Summary of formation energy and lattice parameter a across crystals with the cubic perovskite structure that contain oxygen

Below are 9 crystals with the cubic perovskite structure that contain oxygen with their formation energy and lattice parameter a. All values were calculated with TM in VASP.

| crystal | formation energy (eV/atom) | a (Å) |
|---|---|---|
| ZrGeO3 | -2.1155 | 4.11 |
| SmAuO3 | -1.3222 | 4.08 |
| HfGeO3 | -2.2307 | 4.07 |
| GeSnO3 | -1.1501 | 4.03 |
| BaTiO3 | -3.2817 | 4.00 |
| TiGeO3 | -2.0889 | 3.87 |
| SmCuO3 | -1.9106 | 3.79 |
| YCuO3 | -1.9777 | 3.76 |
| GeSiO3 | -1.8736 | 3.58 |

There is no obvious link between the lattice parameter a and the formation energy here. The formation energy is highest for GeSnO3, at -1.1501 eV/atom, and lowest for BaTiO3, at -3.2817 eV/atom.